Results on mean nearest-neighbour distance and lattice parameter b for crystals of space group Cm

Listed below are the mean nearest-neighbour distance and lattice parameter b of 11 crystals of space group Cm. All values are calculated, with Tersoff as the method and LAMMPS as the program.

\begin{tabular}{lrr}
\hline
crystal & mean nearest-neighbour distance (Å) & b (Å) \\
\hline
SiC3 & 1.64 & 2.9475 \\
Si3C2 & 1.83 & 3.2028 \\
Si7C & 2.11 & 3.5380 \\
Si9C & 2.17 & 3.6248 \\
Si3Ge & 2.36 & 3.8831 \\
Si7Ge3 & 2.37 & 3.8902 \\
Si2Ge & 2.37 & 3.8940 \\
Si5Ge & 2.36 & 3.9263 \\
Si3Ge5 & 2.40 & 3.9428 \\
Si3Ge13 & 2.42 & 3.9696 \\
SiGe7 & 2.42 & 3.9800 \\
\hline
\end{tabular}

The lattice parameter b ranges from 2.9475 Å for SiC3 to 3.9800 Å for SiGe7. On the whole, mean nearest-neighbour distance and lattice parameter b move in the same direction across the table, although individual crystals depart from this. One departure from the trend concerns Si7Ge3 and Si5Ge. With a mean nearest-neighbour distance of 2.37 Å, Si7Ge3 lies above Si5Ge at 2.36 Å, but its lattice parameter b, 3.8902 Å, is smaller than that of Si5Ge, 3.9263 Å. For the 4 entries that contain carbon, the mean lattice parameter b amounts to 3.3283 Å, as against 3.9266 Å for the remainder.